# Lattice parameter b and transverse speed of sound of crystals of space group Fddd

For 6 crystals of space group Fddd, lattice parameter b and transverse speed of sound were calculated with PET-OMat-S using UPET. The results are listed below.

```
crystal   b (Å)  transverse speed of sound (km/s)
Al2Co    8.8440                             3.136
TaSi2    8.4086                             3.708
TiSi2    8.2459                             5.063
Al2Ru    8.0657                             3.881
VPdPt    7.5468                             2.582
RuB2     6.7358                             4.860
```

Across these crystals, lattice parameter b and transverse speed of sound vary without a clear connection. At the top of the transverse speed of sound range is TiSi2 with 5.063 km/s. At the bottom is VPdPt with 2.582 km/s.